Calculated distance to the site's neighbours and change in volume per atom for point defects in crystals that contain indium

The table below lists the distance to the site's neighbours and change in volume per atom of 11 point defects in crystals that contain indium, calculated with PET-OMat-S+D3(BJ) in UPET.

| crystal | crystal structure | defect | mean distance to neighbours (Å) | change in volume (%) |
|---|---|---|---|---|
| Ga2In2TeSe3 | P3m1 | Bi-doped, cell of 32 atoms | 2.936 | -0.63 |
| In4AsP3 | Amm2 | Sb-doped, cell of 32 atoms | 2.754 | 1.35 |
| Ga2In6Se5S3 | Pm | 20% Br | 2.743 | 1.99 |
| Al3InSb3As | R3m | 16.7% Se | 2.696 | -1.04 |
| AlGaIn2Sb4 | Pmm2 | Si-doped, cell of 32 atoms | 2.634 | 0.00 |
| GaInSbP | P3m1 | 25% Sn | 2.569 | 4.00 |
| GaIn3Se4 | P3m1 | Al-doped, cell of 32 atoms | 2.532 | -0.10 |
| YSc3InN5 | I4mm | Ge-doped, cell of 50 atoms | 2.531 | 3.06 |
| AlInS3 | R3c | P-doped, cell of 30 atoms | 2.487 | 0.63 |
| Al2GaInO6 | Cm | Hg-doped, cell of 40 atoms | 2.159 | -0.21 |
| AlInO3 | R32 | 16.7% N | 2.070 | 1.73 |

Of all entries, Bi-doped Ga2In2TeSe3 has the largest distance to the site's neighbours (2.936 Å) and AlInO3 with 16.7% N the smallest (2.070 Å). Plotting the change in volume per atom against the distance to the site's neighbours for these entries gives no recognizable trend. Of the crystals in the table, 5 contain aluminium. Their mean distance to the site's neighbours is 2.409 Å, against 2.678 Å for the others. Compare Al-doped GaIn3Se4 and Ge-doped YSc3InN5. Their distances to the site's neighbours are close (2.532 Å and 2.531 Å), while their changes in volume per atom are not (-0.10 % and 3.06 %).